## Calculated values of defect formation energy and density of states near the Fermi level for a set of silicon vacancies

The table below lists the defect formation energy and density of states near the Fermi level of 11 silicon vacancies, all calculated with PBE in GPAW.

| crystal | crystal structure | defect | defect formation energy (eV) | DOS within 0.4 eV of the Fermi level (states/eV per atom) |
|---|---|---|---|---|
| Si2Ge2SnC | Imm2 | Si vacancy (next to 4 Ge), cell of 29 atoms | 0.0 | 0.20 |
| TaSi5C6 | P3m1 | Si vacancy (site 2 of 5), cell of 47 atoms | 5.4 | 0.21 |
| Si3C | P3m1 | Si vacancy (site 1 of 9), cell of 35 atoms | 3.1 | 0.24 |
| CoNi3Si8 | R-3m | Si vacancy (site 2 of 4), cell of 35 atoms | 1.0 | 0.25 |
| W2Si3Ge | Amm2 | Si vacancy (next to 3 Ge, 2 Si and 5 W), cell of 35 atoms | 1.9 | 0.30 |
| W2MoSi6 | C2/m | Si vacancy (next to 3 Mo, 5 Si and 2 W), cell of 26 atoms | 2.6 | 0.35 |
| NbSi2 | P6_222 | Si vacancy, cell of 26 atoms | 1.7 | 0.36 |
| TaPt4MoSi6 | Pm | Si vacancy (site 1 of 6), cell of 23 atoms | 2.5 | 0.37 |
| Al2Si | CdI2 type | Si vacancy, cell of 26 atoms | 0.0 | 0.42 |
| TiSi2 | Fddd | Si vacancy, cell of 35 atoms | 2.4 | 0.45 |
| Ti3Co3Si2Ge | P-62m | Si vacancy, cell of 26 atoms | 3.4 | 0.73 |

The defect formation energy does not follow the density of states near the Fermi level in any obvious pattern within this set. At the upper end of the density of states near the Fermi level range is the Si vacancy in Ti3Co3Si2Ge, with 0.73 states/eV per atom. At the lower end is the Si vacancy in Si2Ge2SnC, with 0.20 states/eV per atom. These are neutral defects, and the energies assume atoms are exchanged with the pure elements.